# Calculated longitudinal speed of sound, density and shear modulus for crystals that contain silicon

The table below lists the longitudinal speed of sound, density and shear modulus of 10 crystals that contain silicon, calculated with SevenNet-0+D3(BJ) in SevenNet.

| crystal | longitudinal speed of sound (km/s) | density (g/cm³) | shear modulus (GPa) |
|---|---|---|---|
| Si3SnO8 (P2) | 8.79 | 5.216 | 126.89 |
| HfSiGe2O8 (C2/m) | 7.50 | 6.774 | 121.62 |
| Hf2SiGeO8 (Imm2) | 6.65 | 7.619 | 93.65 |
| ZrSi5N8 (F-43m) | 9.82 | 4.404 | 87.85 |
| Zr2SiSnO8 (Imm2) | 7.51 | 5.466 | 80.63 |
| YScSiGeO7 (P1) | 6.87 | 4.101 | 49.48 |
| Zn4SiSnO8 (F-43m) | 6.19 | 5.857 | 42.81 |
| Li4Si3GeO10 (P1) | 6.88 | 2.724 | 41.34 |
| TiSiO4 (P2) | 4.05 | 2.451 | 18.36 |
| TiSi3Sn2O12 (P2) | 3.57 | 3.437 | 15.64 |

We can see a general tendency here: where the shear modulus is higher, the density is mostly higher as well. The tendency does not hold for ZrSi5N8 and Zn4SiSnO8. With a higher shear modulus (87.85 GPa against 42.81 GPa), ZrSi5N8 still has a lower density (4.404 g/cm³ against 5.857 g/cm³). A further exception appears when we compare Si3SnO8 with Hf2SiGeO8. Although Si3SnO8 has a higher shear modulus than Hf2SiGeO8, 126.89 GPa as opposed to 93.65 GPa, its density is lower, at 5.216 g/cm³ compared with 7.619 g/cm³. The density ranges from 2.451 g/cm³ for TiSiO4 up to 7.619 g/cm³ for Hf2SiGeO8.